Computed values for crystals of space group P4/mmm: volume per atom and c-axis product of resistivity and mean free path

The table below gives the volume per atom and c-axis product of resistivity and mean free path of 8 crystals of space group P4/mmm, calculated with optB86b-vdW in VASP.

| crystal | volume per atom (Å³) | c-axis product of resistivity and mean free path (×10⁻¹⁶ Ω m²) |
|---|---|---|
| CuIr | 13.24 | 5.67 |
| NbIr | 15.84 | 6.14 |
| ZnNi | 11.80 | 6.46 |
| AgRh | 15.43 | 8.32 |
| NiCu | 11.06 | 9.10 |
| AlRu2Si | 12.89 | 9.91 |
| NiW | 13.13 | 10.65 |
| AgPt | 16.13 | 16.58 |

Judged from this table, c-axis product of resistivity and mean free path and volume per atom are not related in any obvious manner. Of the crystals listed, AgPt has the largest c-axis product of resistivity and mean free path (16.58 ×10⁻¹⁶ Ω m²) and CuIr the smallest c-axis product of resistivity and mean free path (5.67 ×10⁻¹⁶ Ω m²).